Crystals of three elements: maximum atomic spin moments

Table of maximum atomic spin moments for 13 crystals of three elements. The calculations were done in VASP 6.6.1 with r2SCAN. All geometries had been relaxed with PBEsol before this step. The column for mean atomic mass is just taken from the formula, no calculation involved.

| crystal | structure | mean atomic mass (u) | max. spin moment of an atom (μB) |
|---|---|---|---|
| CrNi10W | Cm | 69 | 2.13 |
| Co4PdPt5 | P4/m | 132 | 2.20 |
| Co7Pd6Pt | P4/mmm | 89 | 2.09 |
| YRu3Sn2 | P6/mmm | 105 | 0.58 |
| TiVO4 | Pmn2_1 | 27 | 1.07 |
| FeCoNi2 | Pmma | 58 | 2.99 |
| In2Fe4Co | R-3m | 73 | 2.72 |
| Mn3Fe3Pb2 | P-6m2 | 93 | 3.03 |
| DyNbO4 | I4_1/amd | 53 | 4.85 |
| Na2NiO2 | I4/mmm | 27 | 1.32 |
| Fe2NiPd | P4/mmm | 69 | 3.26 |
| AlFe3Si | Pm-3m | 45 | 2.17 |
| MnCN2 | P-6m2 | 24 | 4.42 |

Sorting by maximum atomic spin moment leaves the mean atomic mass column without any clear trend. Co4PdPt5 and AlFe3Si sit side by side in maximum atomic spin moment, at 2.20 μB and 2.17 μB, but come apart in mean atomic mass, at 132 u and 45 u.